# Computed maximum zone-centre phonon frequency without LO shift, bulk modulus and density of selected crystals of three elements

This section collects maximum zone-centre phonon frequency without LO shift, bulk modulus and density for 12 crystals of three elements. All values are my own EAM results from LAMMPS.

| crystal | structure | max. phonon at Γ, no LO shift (cm⁻¹) | bulk modulus (GPa) | density (g/cm³) |
|---|---|---|---|---|
| Ni6PdPt | Pmm2 | 285 | 181.8 | 11.6 |
| FeCoNi2 | Pmmm | 311 | 162.4 | 8.7 |
| FeNiPt2 | Pmmm | 240 | 211.8 | 16.5 |
| CoAgAu2 | C2/m | 193 | 165.8 | 15.0 |
| TaAl10W | P312 | 285 | 69.8 | 5.2 |
| Co2PdPt | P4/mmm | 253 | 210.5 | 13.4 |
| FeCo2Ni | I4/mmm | 312 | 161.8 | 8.6 |
| TiAlAg6 | Pmm2 | 221 | 101.7 | 8.7 |
| Co2Ni3Cu | C2/m | 313 | 171.7 | 8.9 |
| CoPd2Pt | P2/m | 248 | 245.6 | 14.0 |
| Fe2Ni3Au3 | Pmmm | 225 | 136.3 | 13.6 |
| AlFe2Co3 | P4/mmm | 321 | 152.2 | 7.3 |

CoPd2Pt has the highest bulk modulus in the table, at 245.6 GPa, and TaAl10W the lowest, at 69.8 GPa. Crystals with a higher density mostly have a higher bulk modulus as well. The tendency does not hold for CoAgAu2 and Co2PdPt. Although CoAgAu2 has the higher density, 15.0 g/cm³ compared with 13.4 g/cm³, its bulk modulus of 165.8 GPa is lower than the 210.5 GPa of Co2PdPt.